# Computed values for films that contain scandium: surface energy and minimum direct gap

We look at 8 films that contain scandium in this table. The columns hold the surface energy and minimum direct gap. Every value was calculated with GPAW using PBEsol.

\begin{tabular}{lrrrr}
\hline
crystal & crystal structure & film & surface energy (J/m²) & minimum direct gap (eV) \\
\hline
Sc2AlN3(010) & C2/c & 13.9 Å & 2.751 & 0.707 \\
NaScO2(11-20) & R-3m & 9.4 Å & 1.548 & 3.147 \\
ScInCu2O4(010) & C2/m & 4.9 Å & 1.102 & 0.793 \\
YSc2In2N5(010) & Immm & 7.0 Å & 1.053 & 0.781 \\
ScInO3(11-20) & R3m & 6.8 Å & 1.002 & 2.545 \\
YScInN3(110) & I4mm & 4.7 Å & 0.993 & 0.627 \\
Li2ScBiS4(010) & C2/m & 3.8 Å & 0.484 & 2.796 \\
LiScTe4(001) & P2\_1/c & 7.0 Å & 0.188 & 0.725 \\
\hline
\end{tabular}

Now compare minimum direct gap and surface energy. In this table there is no clear relation between them. Now group the crystals. Take the 3 that contain nitrogen. Their minimum direct gap averages 0.705 eV. For the rest, the average is 2.001 eV.